Below are 12 crystals of four elements. Their formation energies come from calculations with PBEsol in VASP 6.6.1. The mean atomic mass is not a calculated result. It follows from the formula.

```
crystal	formation energy (eV/atom)	mean atomic mass (u)
ScInGeTe4 (I-4m2)	-0.4112	106
MgZnCd2Te4 (Pm)	-0.4781	103
MnAlFePt (F-43m)	-0.4240	83
AlGaOs4O8 (F-43m)	-0.7123	70
Mg2Zn4Te3S3 (P3m1)	-0.7472	66
Ta3SbO8F4 (Fmmm)	-2.5762	54
SrRhSnO4 (I4mm)	-1.5258	53
Sr2CdTeO6 (C2/m)	-2.0509	51
CsGaTc2O6 (P4/mmm)	-1.4507	49
AlIn3Cu4O8 (P2/m)	-1.3821	47
Y6AlGaN8 (C2/m)	-1.5043	46
CsLaTi2O6 (P4/mmm)	-3.0633	46
```

The highest formation energy belongs to ScInGeTe4, with -0.4112 eV/atom. The lowest formation energy belongs to CsLaTi2O6, with -3.0633 eV/atom. There is a trend in the table. Crystals with a higher formation energy tend to have a higher mean atomic mass. An exception is AlIn3Cu4O8. Its formation energy is higher than that of Ta3SbO8F4, at -1.3821 eV/atom against -2.5762 eV/atom. Its mean atomic mass is lower, though, at 47 u against 54 u. The same happens with CsGaTc2O6 and SrRhSnO4. CsGaTc2O6 has a higher formation energy than SrRhSnO4, -1.4507 eV/atom compared with -1.5258 eV/atom. Its mean atomic mass is lower, though: 49 u compared with 53 u.